Calculations with PET-MAD-S 1.6 in UPET 0.3.1 were carried out for 8 elemental crystals. The table lists the resulting maximum zone-centre phonon frequency without LO shift, minimum optical phonon frequency, mean nearest-neighbour distance and density.

| crystal | structure | max. phonon at Γ, no LO shift (cm⁻¹) | min. optical phonon at Γ (cm⁻¹) | mean nearest-neighbour distance (Å) | density (g/cm³) |
|---|---|---|---|---|---|
| Re | P6_3/mmc | 154.0 | 82.1 | 2.745 | 21.0 |
| Zr | hcp | 155.1 | 88.2 | 3.198 | 6.4 |
| Ir | hcp | 202.5 | 100.9 | 2.725 | 22.2 |
| Pd | hcp | 216.3 | 71.4 | 2.754 | 11.8 |
| Ti | P6/mmm | 217.1 | 146.2 | 2.706 | 4.6 |
| Mg | hcp | 256.5 | 122.3 | 3.175 | 1.8 |
| Al | hcp | 331.2 | 159.2 | 2.816 | 2.8 |
| Al | P6_3/mmc | 339.0 | 94.1 | 2.820 | 2.8 |

A higher density mostly went together with a lower maximum zone-centre phonon frequency without LO shift. Al (P6_3/mmc) and Mg went against this trend. Al (P6_3/mmc) had the higher density of the two (2.8 g/cm³ against 1.8 g/cm³), yet its maximum zone-centre phonon frequency without LO shift was higher: 339.0 cm⁻¹ against 256.5 cm⁻¹. The density was highest for Ir (22.2 g/cm³) and lowest for Mg (1.8 g/cm³).